# Calculated maximum atomic spin moment, density and mean nearest-neighbour distance for crystals that contain copper

For 12 crystals that contain copper, maximum atomic spin moment, density and mean nearest-neighbour distance were calculated with PBEsol in the unnamed plane-wave code, and the table gives the results.

| crystal | max. spin moment of an atom (μB) | density (g/cm³) | mean nearest-neighbour distance (Å) |
|---|---|---|---|
| ZrCuF6 (Fm-3m) | 0.77 | 3.47 | 2.000 |
| Mg2ZnCuO4 (Pm) | 0.55 | 4.11 | 1.933 |
| MgCuO2 (P-6m2) | 0.23 | 4.61 | 2.013 |
| Cu2As2O7 (C2/m) | 0.56 | 4.73 | 1.731 |
| Zn2CuO3 (Imm2) | 0.49 | 5.78 | 1.944 |
| CuBiF4 (Cmmm) | 0.08 | 6.34 | 2.096 |
| AlCoNiCu (I-4m2) | 0.70 | 7.71 | 2.496 |
| Gd3YCu2O8 (Amm2) | 6.84 | 7.81 | 2.104 |
| CoNiCu4 (R-3m) | 1.42 | 7.82 | 2.337 |
| TaCo2Cu (P3m1) | 1.69 | 11.80 | 2.491 |
| Ta4Co6CuRh (Cm) | 0.88 | 13.53 | 2.468 |
| Co3CuAg2Ir6 (Pm) | 1.38 | 16.67 | 2.562 |

Crystals with a larger mean nearest-neighbour distance mostly have a higher density as well. The tendency fails for ZrCuF6 and Cu2As2O7: mean nearest-neighbour distance 2.000 Å against 1.731 Å, density 3.47 g/cm³ against 4.73 g/cm³. The crystal with the larger mean nearest-neighbour distance, ZrCuF6, has the lower density.

AlCoNiCu and Ta4Co6CuRh match in mean nearest-neighbour distance (2.496 Å against 2.468 Å) but not in density (7.71 g/cm³ against 13.53 g/cm³). Mean density: 11.51 g/cm³ for the 5 crystals that contain cobalt, 5.26 g/cm³ for the others.

These calculations do not show whether all of these crystals can be made, and some exist only on paper.